Band gap, lattice parameter a and maximum zone-centre phonon frequency without LO shift of crystals of space group Fm-3m that contain oxygen from calculation

The table below lists the band gap, lattice parameter a and maximum zone-centre phonon frequency without LO shift of 10 crystals of space group Fm-3m that contain oxygen. I calculated all values with PBE in GPAW 26.7.0.

```
crystal    band gap (eV)  a (Å)  max. phonon at Γ, no LO shift (cm⁻¹)
Ba2HfTiO6           2.39   8.24                                   757
BaSrHf2O6           3.63   8.37                                   819
Ba2TiPbO6           1.37   8.35                                   692
SrTi2PbO6           1.92   7.91                                   786
Ba2HfPbO6           2.06   8.54                                   726
Ba2TiNbO6           0.00   8.15                                   680
Ba2NbBiO6           2.22   8.67                                   747
Cs2TaNbO6           1.60   8.29                                   728
Ba2SnPbO6           0.00   8.51                                   665
Sr2ZnMoO6           2.09   8.01                                   794
```

As a tendency, the maximum zone-centre phonon frequency without LO shift and the band gap rise together in this table. Compare SrTi2PbO6 with Ba2NbBiO6. Although SrTi2PbO6 has the higher maximum zone-centre phonon frequency without LO shift, 786 cm⁻¹ against 747 cm⁻¹, its band gap of 1.92 eV is smaller than that of Ba2NbBiO6, 2.22 eV. Comparing Sr2ZnMoO6 with Ba2HfTiO6 gives another exception. With 794 cm⁻¹ against 757 cm⁻¹, the maximum zone-centre phonon frequency without LO shift of Sr2ZnMoO6 is higher, whereas its band gap is smaller: 2.09 eV against 2.39 eV. The mean band gap is 2.69 eV for the 3 crystals that contain hafnium and 1.31 eV for all other crystals here. Calculations of this kind do not show whether all of these crystals can be made, and some of them exist only on paper.